## Computed band gaps of crystals of space group I4_1/amd that contain oxygen

Calculations with LAK in VASP gave the band gaps of 7 crystals of space group I4_1/amd that contain oxygen, which are listed in the table. Before these calculations, all structures were relaxed with PBE. The column of mean atomic mass was derived from the chemical formula alone and was not calculated.

```
crystal  mean atomic mass (u)  band gap (eV)
MgO2                       19           0.00
SnO2                       50           2.08
ZrSnO4                     46           3.19
GdVO4                      45           3.35
NaLaO2                     48           3.69
ScPO4                      23           5.26
HfSiO4                     45           5.99
```

At the two ends of the range of band gap stood HfSiO4 with 5.99 eV and MgO2 with 0.00 eV. No clear connection between the mean atomic mass and the band gap appeared in these data.